# Calculated maximum gap near the Fermi level and distance to the site's neighbours of point defects in crystals that contain carbon

With HSE06 in VASP, the maximum gap near the Fermi level and distance to the site's neighbours were calculated for 9 point defects in crystals that contain carbon, and the table collects the results.

<table>
<tr><th>crystal</th><th>crystal structure</th><th>defect</th><th>max. gap near the Fermi level (eV)</th><th>mean distance to neighbours (Å)</th></tr>
<tr><td>CuCSN</td><td>R3m</td><td>I-doped, cell of 32 atoms</td><td>1.908</td><td>2.51</td></tr>
<tr><td>Mg2C</td><td>antifluorite</td><td>Ag-doped, cell of 24 atoms</td><td>1.570</td><td>2.45</td></tr>
<tr><td>Al4CO4</td><td>Cmc2_1</td><td>12.5% S</td><td>3.023</td><td>2.19</td></tr>
<tr><td>Si2PbC3</td><td>P3m1</td><td>5.56% B</td><td>1.257</td><td>1.99</td></tr>
<tr><td>Mg2C3</td><td>Pnnm</td><td>8.33% O</td><td>2.377</td><td>1.96</td></tr>
<tr><td>SiC</td><td>zinc blende</td><td>Fe-doped, cell of 54 atoms</td><td>1.978</td><td>1.89</td></tr>
<tr><td>AgCSN</td><td>Pnnm</td><td>25% Se</td><td>3.271</td><td>1.81</td></tr>
<tr><td>C</td><td>diamond</td><td>Co-doped, cell of 54 atoms</td><td>3.135</td><td>1.74</td></tr>
<tr><td>SiC2N4</td><td>Pn-3m</td><td>Ge-doped, cell of 56 atoms</td><td>4.152</td><td>1.61</td></tr>
</table>

- No crystal in the table exceeds the maximum gap near the Fermi level of Ge-doped SiC2N4 (4.152 eV), and none falls below that of Si2PbC3 with 5.56% B (1.257 eV).
- The distance to the site's neighbours and the maximum gap near the Fermi level tend to move in opposite directions across the table.
- An exception is I-doped CuCSN: its distance to the site's neighbours is larger than that of Si2PbC3 with 5.56% B (2.51 Å against 1.99 Å), yet its maximum gap near the Fermi level is larger (1.908 eV against 1.257 eV).
- The comparison of Al4CO4 with 12.5% S with Fe-doped SiC runs counter to the tendency as well: a larger distance to the site's neighbours, 2.19 Å as opposed to 1.89 Å, goes with a maximum gap near the Fermi level that is larger, 3.023 eV as opposed to 1.978 eV.
- A mean maximum gap near the Fermi level of 3.110 eV holds for the 3 crystals that contain nitrogen, and one of 2.223 eV for the others.